This table lists ionisation energy, electron affinity and band gap for 7 films with (110) faces. All values were calculated with rev-vdW-DF2 in VASP. Before these calculations, all structures had been relaxed with PBE.

```
crystal       crystal structure             film  ionisation energy (eV)  electron affinity (eV)  band gap (eV)
GeSn(110)           zinc blende  4.4 Å, H-capped                     5.1                   3.752          1.318
LiInTe2(110)              I-42d            6.9 Å                     5.6                   4.059          1.563
SnS(110)                   Pnma            7.6 Å                     5.3                   4.264          1.073
Sc2AlN3(110)             I4/mmm           11.0 Å                     3.9                   3.218          0.701
YPbPS(110)               P4/mmm            5.8 Å                     3.4                   3.083          0.347
ScAlN2(110)              P4/mmm            8.7 Å                     3.9                   2.539          1.391
LuN(110)              rock salt           10.1 Å                     3.4                   2.774          0.589
```

The band gap ranges from 0.347 eV for YPbPS(110) to 1.563 eV for LiInTe2(110). Where the band gap is larger, the ionisation energy is usually higher too. ScAlN2(110) and SnS(110) run against this tendency. The band gap of ScAlN2(110) is larger, at 1.391 eV against 1.073 eV. Yet its ionisation energy is lower, at 3.9 eV against 5.3 eV.